Calculated distance to the site's neighbours, change in volume per atom and substitution energy of point defects in crystals that contain molybdenum

The table below lists the distance to the site's neighbours, change in volume per atom and substitution energy of 9 point defects in crystals that contain molybdenum, calculated with rVV10 in the unnamed code.

| crystal | crystal structure | defect | mean distance to neighbours (Å) | change in volume (%) | substitution energy (eV) |
|---|---|---|---|---|---|
| W3MoTeSe7 | Cm | Sb-doped, cell of 24 atoms | 2.83 | 4.22 | 3.615 |
| ZrMo3Te8 | Pm | In-doped, cell of 24 atoms | 3.10 | 4.08 | 1.242 |
| CrMo3Se4S4 | P3m1 | Sb-doped, cell of 36 atoms | 2.65 | 2.76 | 4.589 |
| MoS2 | P6_3/mmc | Pd-doped, cell of 54 atoms | 2.50 | 0.82 | 4.612 |
| MoTeSe | P-6m2 | Bi-doped, cell of 24 atoms | 2.92 | 0.11 | 1.223 |
| W3MoS8 | P-6m2 | Cl-doped, cell of 36 atoms | 2.56 | -0.07 | 1.426 |
| Ta2MoTe2Se4 | P3m1 | Sb-doped, cell of 36 atoms | 2.82 | -0.39 | 1.023 |
| Mo4Te4Se3S | P3m1 | Br-doped, cell of 36 atoms | 2.66 | -0.69 | 0.230 |
| W2Mo2Te5Se2S | Cm | P-doped, cell of 24 atoms | 2.43 | -1.38 | 0.130 |

There is a general tendency for the change in volume per atom to be larger when the substitution energy is higher. Compared with Sb-doped W3MoTeSe7, Pd-doped MoS2 has a higher substitution energy (4.612 eV versus 3.615 eV) but a smaller change in volume per atom (0.82 % versus 4.22 %), contrary to the general pattern. The 6 crystals that contain tellurium have a mean substitution energy of 1.244 eV, compared with 3.542 eV for the rest.

Each defect is neutral, and its energy is taken relative to the pure elements with which atoms are exchanged.